Calculated ionisation energy and surface energy of films that contain germanium

We report the ionisation energy and surface energy of 10 films that contain germanium, calculated at the r2SCAN level with the unnamed code.

```
crystal         crystal structure    film  ionisation energy (eV)  surface energy (J/m²)
Cu2GeS3(010)                 Imm2  16.5 Å                    4.80                  0.376
ZrGeTe4(110)               Cmc2_1   7.7 Å                    4.87                  0.565
Si6GeC(11-20)                 R3m   3.7 Å                    5.16                  0.977
ZrGe2O6(10-10)              P-31m  12.7 Å                    7.45                  1.676
TiPtGe(110)          half-Heusler  10.5 Å                    4.38                  2.128
In2GeTe(110)                I-42d   4.5 Å                    5.19                  0.389
HfGeSe(100)                P4/nmm  11.1 Å                    4.46                  1.273
GeO2(10-11)                P3_121  10.3 Å                    7.82                  1.466
BaAlGeF(101)               P4/nmm  11.6 Å                    2.11                  0.703
Mg2Ge(311)           antifluorite  17.3 Å                    3.81                  1.295
```

We see no systematic dependence of ionisation energy on surface energy here. Among all entries, GeO2(10-11) has the highest ionisation energy at 7.82 eV, while BaAlGeF(101) has the lowest at 2.11 eV.